In the table, 9 crystals that contain arsenic appear with their minimum optical phonon frequency, longitudinal speed of sound and Young's modulus. Each value was calculated with PET-OMAD-S in UPET.

| crystal | structure | min. optical phonon at Γ (cm⁻¹) | longitudinal speed of sound (km/s) | Young's modulus (GPa) |
|---|---|---|---|---|
| Na3AsSe4 | I-43m | 60.56 | 2.8 | 16.93 |
| In3SbAsP | P3m1 | 33.40 | 3.9 | 59.13 |
| AlIn3As4 | P-43m | 46.38 | 4.2 | 69.28 |
| Al3Ga3Sb5As | P3m1 | 29.71 | 4.3 | 70.66 |
| GaAs | Pa-3 | 67.45 | 4.4 | 94.11 |
| Al3Ga2Sb4As | Imm2 | 45.60 | 4.4 | 72.97 |
| AlGaSbAs | I2_12_12_1 | 67.22 | 4.6 | 82.88 |
| In2B2SbAs2P | C2 | 74.94 | 5.1 | 118.62 |
| AlGa7As5P3 | Cm | 47.28 | 5.1 | 99.35 |

Of all entries, In2B2SbAs2P had the highest Young's modulus (118.62 GPa) and Na3AsSe4 the lowest Young's modulus (16.93 GPa). Crystals with a higher longitudinal speed of sound mostly had a higher Young's modulus as well, though the tendency was not strict. This did not hold for AlGaSbAs and GaAs. Although the longitudinal speed of sound was higher for AlGaSbAs (4.6 km/s) than for GaAs (4.4 km/s), the Young's modulus of AlGaSbAs (82.88 GPa) was lower than that of GaAs (94.11 GPa). Averaged over the 3 crystals that contain phosphorus, the Young's modulus was 92.37 GPa. The remaining crystals averaged 67.80 GPa. Whether all of these crystals can actually be made was not settled by the calculations, and some of them exist only on paper.